Calculated maximum zone-centre phonon frequency without LO shift, mean nearest-neighbour distance and minimum optical phonon frequency of crystals of space group P3m1

We calculated the maximum zone-centre phonon frequency without LO shift, mean nearest-neighbour distance and minimum optical phonon frequency of 13 crystals of space group P3m1 with PBE, using SIESTA. The values are collected below.

| crystal | max. phonon at Γ, no LO shift (cm⁻¹) | mean nearest-neighbour distance (Å) | min. optical phonon at Γ (cm⁻¹) |
|---|---|---|---|
| GeSnPb2 | 179.8 | 2.8279 | 17.10 |
| ZnHg2SeS2 | 287.0 | 2.5316 | 20.43 |
| Pb2TeSe | 120.4 | 3.0637 | 28.17 |
| Zn4TeSeS2 | 335.4 | 2.4092 | 35.78 |
| Al4Sb3As | 346.0 | 2.6248 | 41.74 |
| ZnCdSeS | 275.1 | 2.4559 | 46.34 |
| AlTlAsP | 360.0 | 2.5324 | 51.77 |
| ZnSnO2 | 478.2 | 2.0892 | 53.23 |
| GaInP2 | 339.9 | 2.4498 | 60.70 |
| SrMgCuP2 | 364.5 | 2.6148 | 106.95 |
| SrGaGeH | 1079.2 | 2.1507 | 108.31 |
| AlGaPN | 643.7 | 2.0612 | 112.14 |
| NbMoCN | 645.3 | 2.2111 | 195.79 |

Pb2TeSe has the largest mean nearest-neighbour distance, at 3.0637 Å. AlGaPN has the smallest, at 2.0612 Å. Crystals with a higher maximum zone-centre phonon frequency without LO shift mostly have a smaller mean nearest-neighbour distance. Compare Al4Sb3As and ZnCdSeS: the maximum zone-centre phonon frequency without LO shift of Al4Sb3As is higher (346.0 cm⁻¹ against 275.1 cm⁻¹), while its mean nearest-neighbour distance of 2.6248 Å is larger than the 2.4559 Å of ZnCdSeS.